PBEsol calculations in CP2K give the defect formation energy and density of states near the Fermi level shown below for 12 point defects in crystals that contain platinum.

| crystal | crystal structure | defect | defect formation energy (eV) | DOS within 0.4 eV of the Fermi level (states/eV per atom) |
|---|---|---|---|---|
| AlPt3 | P4/mbm | Pt vacancy (site 2 of 3), cell of 31 atoms | 2.1 | 0.6 |
| Ga7Pt3 | Im-3m | Pt interstitial, cell of 41 atoms | 0.6 | 0.3 |
| PtIrMo6 | Pm-3 | Mo-on-Ir antisite, cell of 32 atoms | 0.6 | 1.0 |
| Ni3Pd2PtSi3 | Amm2 | Ni vacancy (site 1 of 2), cell of 35 atoms | 1.3 | 0.3 |
| Pt2Si | Fmmm | Pt vacancy, +1.2% biaxial strain in the (110) plane, cell of 23 atoms | 2.0 | 0.3 |
| AuPt3 | C2/c | Pt-on-Au antisite, cell of 32 atoms | 0.0 | 1.2 |
| PtMoO4 | Cmmm | Mo-on-Pt antisite, cell of 24 atoms | -3.4 | 0.5 |
| GaInPt | half-Heusler | Pt vacancy, cell of 23 atoms | 1.5 | 0.4 |
| CuPtSn2 | P-6m2 | Cu vacancy, cell of 31 atoms | 0.2 | 0.4 |
| NiPtTe2 | R3m | Pt vacancy, cell of 27 atoms | 1.0 | 0.5 |
| Nb3Pt | Pm-3n | Nb-on-Pt antisite, cell of 32 atoms | 2.1 | 1.0 |
| Pt2Ge | P-62m | Pt vacancy (10-fold site), cell of 26 atoms | -0.3 | 0.2 |

Here the density of states near the Fermi level and the defect formation energy are not clearly related.

All defects are neutral. Their energies refer to atoms exchanged with the pure elements.